**Crystals of space group F-43m that contain oxygen: lattice parameter a and band gap**

This screening covers 14 crystals of space group F-43m that contain oxygen. For each crystal, the lattice parameter a and band gap were computed at the LDA level using GPAW.

```json
[
  {"crystal": "CsRbW4O12", "a (Å)": 10.2015, "band gap (eV)": 0.00},
  {"crystal": "Hg4TeO7", "a (Å)": 9.2677, "band gap (eV)": 0.00},
  {"crystal": "ZrSiO4", "a (Å)": 8.1830, "band gap (eV)": 4.84},
  {"crystal": "HfSiO4", "a (Å)": 8.1767, "band gap (eV)": 4.73},
  {"crystal": "BaSrZrSnO6", "a (Å)": 8.1541, "band gap (eV)": 4.61},
  {"crystal": "WSiO4", "a (Å)": 8.0370, "band gap (eV)": 0.00},
  {"crystal": "BaSrHfTiO6", "a (Å)": 8.0018, "band gap (eV)": 2.48},
  {"crystal": "BaSrTiSnO6", "a (Å)": 7.9518, "band gap (eV)": 3.19},
  {"crystal": "TiSiO4", "a (Å)": 7.8692, "band gap (eV)": 4.20},
  {"crystal": "BaSrNbAlO6", "a (Å)": 7.7881, "band gap (eV)": 3.14},
  {"crystal": "SiGeO4", "a (Å)": 7.6874, "band gap (eV)": 4.14},
  {"crystal": "LaTiAlSnO6", "a (Å)": 7.6111, "band gap (eV)": 1.94},
  {"crystal": "K2GaBO4", "a (Å)": 7.5565, "band gap (eV)": 3.19},
  {"crystal": "CaLaTiAlO6", "a (Å)": 7.5446, "band gap (eV)": 2.93}
]
```

The lattice parameter a of CsRbW4O12 is the largest in this set, at 10.2015 Å. At the other end, CaLaTiAlO6 has a lattice parameter a of 7.5446 Å. No clear trend links the lattice parameter a to the band gap here. A known tendency of LDA is to give band gaps that are smaller than measured values.